The outward shift of the neighbours, maximum shift of a host atom and defect formation energy below were calculated for 10 point defects in crystals that contain tin with PET-OMAD-S, using UPET.

```
crystal     crystal structure                                             defect  mean outward shift of neighbours (Å)  max. shift of a host atom (Å)  defect formation energy (eV)
NiCuPd4Sn2               Pmmm                Pd-on-Sn antisite, cell of 32 atoms                                 −0.01                           0.06                          1.16
Si9GeSn4                  R3m         Sn vacancy (site 2 of 4), cell of 41 atoms                                 −0.53                           0.58                         −0.41
Hf2SnS6                     –  S vacancy (next to 3 Hf), sheet, cell of 26 atoms                                  0.34                           0.41                          2.67
Si3Sn                      R3  Si-on-Sn antisite (site 3 of 3), cell of 24 atoms                                 −0.17                           0.18                          0.37
MgSnN2                  P-6m2                       Sn vacancy, cell of 31 atoms                                  0.09                           0.15                          6.81
SiSn                     Imm2  Si-on-Sn antisite (site 2 of 3), cell of 30 atoms                                 −0.19                           0.21                          0.19
Sn4TeSe2S5                 Cm   Se-on-S antisite (site 3 of 4), cell of 24 atoms                                  0.01                           0.02                          0.17
Sn2Pb2SeS3                 Cm                 S-on-Se antisite, cell of 32 atoms                                 −0.06                           0.07                         −0.05
GeSn2C                    R3m                Sn-on-Ge antisite, cell of 28 atoms                                  0.13                           0.13                          0.60
SnSO                    P2_13                        S vacancy, cell of 23 atoms                                 −0.06                           0.25                          0.95
```

Outward shift of the neighbours and defect formation energy mostly rise together: a larger outward shift of the neighbours usually means a higher defect formation energy. One exception is the Se-on-S antisite in Sn4TeSe2S5 compared with the S vacancy in SnSO: a larger outward shift of the neighbours (0.01 Å against −0.06 Å), but a lower defect formation energy (0.17 eV against 0.95 eV). The Sn vacancy in MgSnN2 has the highest defect formation energy in the table, 6.81 eV, and the Sn vacancy in Si9GeSn4 the lowest defect formation energy, −0.41 eV. All defects are neutral. Their energies refer to atoms exchanged with the pure elements.